### Point defects in crystals that contain tin: calculated maximum gap near the Fermi level and defect formation energy

Calculations with PBE in Quantum ESPRESSO 7.5 supply the maximum gap near the Fermi level and defect formation energy of 10 point defects in crystals that contain tin, and the table collects the results.

```
crystal    crystal structure                                      defect  max. gap near the Fermi level (eV)  defect formation energy (eV)
SnS2                   Fd-3m          Sn-on-S antisite, cell of 24 atoms                                0.24                           2.2
GeSn3O8                 P2/m   O vacancy (site 1 of 4), cell of 23 atoms                                0.28                           3.7
Si4SnC5                I-4m2           Sn interstitial, cell of 51 atoms                                0.34                          10.4
Si5SnC6                   Cm            C interstitial, cell of 25 atoms                                0.42                           5.4
SnO2                P4_2/mnm           Li interstitial, cell of 25 atoms                                0.70                          −1.2
SnSe2                      –  Se-on-Sn antisite, sheet, cell of 36 atoms                                0.77                           2.0
Sn2SeS3                 Ima2          S-on-Se antisite, cell of 24 atoms                                0.87                          −0.1
SiSnC2                 P-4m2          C-on-Si antisite, cell of 32 atoms                                1.08                           4.7
MgCdSn2O6                 R3            O interstitial, cell of 41 atoms                                1.35                           1.8
Mg2GeSnO6                 R3  Mg vacancy (site 1 of 2), cell of 39 atoms                                2.83                           8.5
```

Knowing the maximum gap near the Fermi level of a crystal in this table tells us little about its defect formation energy, since the two are not related in any evident way. Grouping the table in two, the 4 crystals that contain oxygen reach a mean maximum gap near the Fermi level of 1.29 eV, and the other crystals one of 0.62 eV.

The defect energies refer to neutral defects, with atoms exchanged with the pure elements.